Effective hole mass and band gap across crystals that contain cadmium, computed values

Each of the 7 crystals that contain cadmium in the table was calculated with mTASK in VASP, and the columns give the effective hole mass and band gap that came out. Before these calculations, the structures had already been relaxed with HSE06.

| crystal | hole mass (mₑ) | band gap (eV) |
|---|---|---|
| CdTe (wurtzite) | 0.29 | 2.073 |
| Cd2Sn2AsP3 (C2) | 0.19 | 1.245 |
| CdS (zinc blende) | 0.44 | 2.909 |
| Mg2CdHg2Te5 (C222) | 0.31 | 1.641 |
| AlCdAgHgTe4 (I-4) | 0.37 | 1.532 |
| Cd2Si2AsP3 (C2) | 0.31 | 2.283 |
| ZnCdSn2O6 (R3) | 2.03 | 2.569 |

CdS has the largest band gap in the table, at 2.909 eV, and Cd2Sn2AsP3 has the smallest band gap, at 1.245 eV. There is a tendency in the table: a larger band gap mostly comes with a larger effective hole mass. The tendency does not hold for CdTe and AlCdAgHgTe4. The band gap of CdTe is larger, 2.073 eV compared with 1.532 eV, but its effective hole mass, 0.29 mₑ, is smaller than that of AlCdAgHgTe4, 0.37 mₑ. The 3 crystals that contain tellurium have a mean band gap of 1.749 eV, the others one of 2.252 eV.